Calculated lattice parameter a and transverse speed of sound for crystals of space group Cmmm that contain magnesium

Listed are 11 crystals of space group Cmmm that contain magnesium with their lattice parameter a and transverse speed of sound, all calculated with PBEsol as implemented in VASP 6.6.1.

| crystal | a (Å) | transverse speed of sound (km/s) |
|---|---|---|
| Mg5ZnSe6 | 5.423 | 3.1 |
| MgAl3 | 5.810 | 3.7 |
| Mg3ZnO4 | 5.971 | 4.9 |
| MgNiF4 | 6.518 | 3.4 |
| MgCoF4 | 6.548 | 3.3 |
| MgMnF4 | 6.736 | 3.2 |
| Li5Mg3 | 6.823 | 3.1 |
| MgCdF4 | 6.963 | 2.6 |
| Mg3ZnSe4 | 7.641 | 2.9 |
| Mg7ZnSe8 | 7.679 | 3.1 |
| MgZnO2 | 7.752 | 2.8 |

A higher transverse speed of sound generally goes with a smaller lattice parameter a across these crystals. Compare MgNiF4 with Mg5ZnSe6: the transverse speed of sound is 3.4 km/s against 3.1 km/s, while the lattice parameter a is 6.518 Å against 5.423 Å, so the lattice parameter a of MgNiF4 is larger despite its higher transverse speed of sound. The transverse speed of sound ranges from 2.6 km/s for MgCdF4 to 4.9 km/s for Mg3ZnO4.